Crystals that contain cadmium: volume per atom and density

In the table, 18 crystals that contain cadmium are given with their volume per atom and density, which were obtained from LDA calculations in VASP 6.6.1.

```json
[
  {"crystal": "Sc4CdSnC2 (P-6m2)", "volume per atom (Å³)": 17.4, "density (g/cm³)": 5.2},
  {"crystal": "CdGeBi2 (P-4m2)", "volume per atom (Å³)": 26.7, "density (g/cm³)": 9.4},
  {"crystal": "Cd4SnSeS4 (I-4m2)", "volume per atom (Å³)": 26.2, "density (g/cm³)": 4.9},
  {"crystal": "CdFeSb2S2 (Pm)", "volume per atom (Å³)": 19.7, "density (g/cm³)": 6.7},
  {"crystal": "MgZn3Cd2O6 (P3m1)", "volume per atom (Å³)": 12.8, "density (g/cm³)": 5.9},
  {"crystal": "CdO (P6_3/mmc)", "volume per atom (Å³)": 14.8, "density (g/cm³)": 7.2},
  {"crystal": "Cd2Pt (antifluorite)", "volume per atom (Å³)": 20.6, "density (g/cm³)": 11.3},
  {"crystal": "V4CdHgO8 (F-43m)", "volume per atom (Å³)": 11.3, "density (g/cm³)": 6.7},
  {"crystal": "RbLuCd6 (C2/m)", "volume per atom (Å³)": 24.8, "density (g/cm³)": 7.8},
  {"crystal": "CdSnN2 (R3m)", "volume per atom (Å³)": 15.3, "density (g/cm³)": 7.0},
  {"crystal": "CaY4CdSe8 (F-43m)", "volume per atom (Å³)": 28.1, "density (g/cm³)": 4.8},
  {"crystal": "CdPbTe2 (P3m1)", "volume per atom (Å³)": 38.2, "density (g/cm³)": 6.2},
  {"crystal": "ZnCd (Fd-3m)", "volume per atom (Å³)": 17.3, "density (g/cm³)": 8.5},
  {"crystal": "CdHgSb (half-Heusler)", "volume per atom (Å³)": 25.9, "density (g/cm³)": 9.3},
  {"crystal": "MnCd2NiO4 (P3m1)", "volume per atom (Å³)": 13.3, "density (g/cm³)": 6.3},
  {"crystal": "CdSe (wurtzite)", "volume per atom (Å³)": 27.3, "density (g/cm³)": 5.8},
  {"crystal": "Cd3As2 (Pn-3m)", "volume per atom (Å³)": 24.7, "density (g/cm³)": 6.6},
  {"crystal": "Zn5CdTe3Se3 (Cm)", "volume per atom (Å³)": 25.3, "density (g/cm³)": 5.8}
]
```

Among the listed crystals, the density is highest for Cd2Pt, at 11.3 g/cm³, and lowest for CaY4CdSe8, at 4.8 g/cm³. In this table, volume per atom and density do not appear to be related in any clear way.

For the densities on this page, the mean atomic mass (in u) is divided by the volume per atom (in Å³), and the result is multiplied by 1.6605 to express it in g/cm³. A nearly equal volume per atom (26.7 Å³ and 26.2 Å³) does not imply a similar density, as is seen for CdGeBi2 and Cd4SnSeS4, with 9.4 g/cm³ and 4.9 g/cm³.